### Films with (010) faces: calculated work function, mean nearest-neighbour distance and surface energy

For this exercise we took 10 films with (010) faces and calculated their work function, mean nearest-neighbour distance and surface energy with r2SCAN, using the unnamed plane-wave code. The results are in the table.

| crystal | crystal structure | film | work function (eV) | mean nearest-neighbour distance (Å) | surface energy (J/m²) |
|---|---|---|---|---|---|
| AlInBi2(010) | Amm2 | 12.1 Å | 4.3 | 2.9262 | 0.310 |
| GaInSb2(010) | Cm | 11.4 Å | 4.5 | 2.8870 | 0.323 |
| Ni3Ag2Sn2(010) | Cm | 6.0 Å | 4.4 | 2.5084 | 1.124 |
| GaNiPdAs(010) | Pmn2_1 | 5.6 Å | 5.1 | 2.4065 | 1.250 |
| MoAs2(010) | C2/m | 6.6 Å | 4.6 | 2.5457 | 1.485 |
| NiPtSiGe(010) | Pmn2_1 | 10.8 Å | 4.8 | 2.3714 | 1.561 |
| NiPtSi2(010) | Pmn2_1 | 16.2 Å | 5.0 | 2.3322 | 1.930 |
| ZrTi7N4(010) | Amm2 | 7.0 Å | 3.6 | 2.0350 | 2.424 |
| Ti2BC(010) | P2_1/m | 9.1 Å | 3.8 | 1.9855 | 3.554 |
| Ta2WCN2(010) | Amm2 | 4.4 Å | 4.1 | 2.1114 | 3.603 |

Of all the crystals, AlInBi2(010) had the largest mean nearest-neighbour distance (2.9262 Å), while Ti2BC(010) had the smallest (1.9855 Å). Next we compared the mean nearest-neighbour distance with the surface energy. Crystals with a larger mean nearest-neighbour distance mostly had a lower surface energy, though not in every case. Not all crystals followed this. Compared with Ni3Ag2Sn2(010), MoAs2(010) had a larger mean nearest-neighbour distance, 2.5457 Å against 2.5084 Å, and still a higher surface energy, 1.485 J/m² against 1.124 J/m².